### Formation energy, mean nearest-neighbour distance and density across crystals that contain silicon

The numbers below are calculated, not measured: formation energy, mean nearest-neighbour distance and density for 12 crystals that contain silicon, obtained with PBE+D3(BJ) in CP2K 2026.2.

```
crystal    structure  formation energy (eV/atom)  mean nearest-neighbour distance (Å)  density (g/cm³)
CaSi       rock salt                        0.21                                 2.99              2.1
Si3GeSn2        Imm2                        0.14                                 2.48              4.3
Si2GeC        Pmn2_1                        0.27                                 2.02              3.8
SiGeSn2O8       Cmm2                       -1.77                                 1.89              6.1
SiC              R3m                       -0.33                                 1.88              3.2
MgSiN2         P-6m2                        0.45                                 1.87              2.6
Zn2SiSnN4         Pc                       -0.44                                 1.86              5.8
ZnSiN2        Pna2_1                       -0.91                                 1.82              4.9
SiO2          rutile                       -2.65                                 1.77              4.2
SiGeSn2O8         C2                       -1.72                                 1.75              4.2
Si3N4         P6_3/m                       -1.20                                 1.74              3.2
SiO2          P6_222                       -2.66                                 1.62              2.4
```

There is a general tendency for the formation energy to be higher when the mean nearest-neighbour distance is larger, but it is a tendency, not a strict rule. Compare Si3GeSn2 with MgSiN2. Although Si3GeSn2 has the larger mean nearest-neighbour distance, 2.48 Å against 1.87 Å, its formation energy of 0.14 eV/atom is lower than that of MgSiN2, 0.45 eV/atom. With a mean nearest-neighbour distance of 1.89 Å for SiGeSn2O8 (Cmm2) and 1.88 Å for SiC, the two are close in that respect, yet the formation energy is quite different (-1.77 eV/atom versus -0.33 eV/atom). If you sort by formation energy, MgSiN2 comes out on top with 0.45 eV/atom and SiO2 (P6_222) at the bottom with -2.66 eV/atom.